## Outward shift of the neighbours and maximum gap near the Fermi level of phosphorus vacancies

The table lists outward shift of the neighbours and maximum gap near the Fermi level for 8 phosphorus vacancies. All values were calculated with r2SCAN in VASP 6.6.1.

```
crystal    crystal structure                                               defect  mean outward shift of neighbours (Å)  max. gap near the Fermi level (eV)
GaAlP2                    Cm            P vacancy (site 2 of 6), cell of 35 atoms                                −0.128                                 1.2
In4AsP3                I-42m            P vacancy (site 2 of 2), cell of 31 atoms                                −0.198                                 0.6
GaInP2                   R3m  P vacancy (next to 3 Ga and 1 In), cell of 27 atoms                                −0.101                                 0.9
In5As2P3                  Cm            P vacancy (site 1 of 3), cell of 29 atoms                                −0.177                                 0.6
LaYP2O8                I-4m2            P vacancy (site 1 of 2), cell of 35 atoms                                −0.291                                 2.8
AlIn2As2P               Imm2                          P vacancy, cell of 29 atoms                                −0.035                                 0.7
CdP2                  Pna2_1            P vacancy (site 1 of 2), cell of 23 atoms                                −0.192                                 0.6
B2PN                   P-4m2                          P vacancy, cell of 31 atoms                                −0.259                                 0.9
```

For outward shift of the neighbours, the P vacancy in AlIn2As2P leads with −0.035 Å. The P vacancy in LaYP2O8 comes last with −0.291 Å. No clear trend links the maximum gap near the Fermi level to the outward shift of the neighbours here. The 4 crystals that contain indium have a mean outward shift of the neighbours of −0.128 Å. The others average −0.217 Å.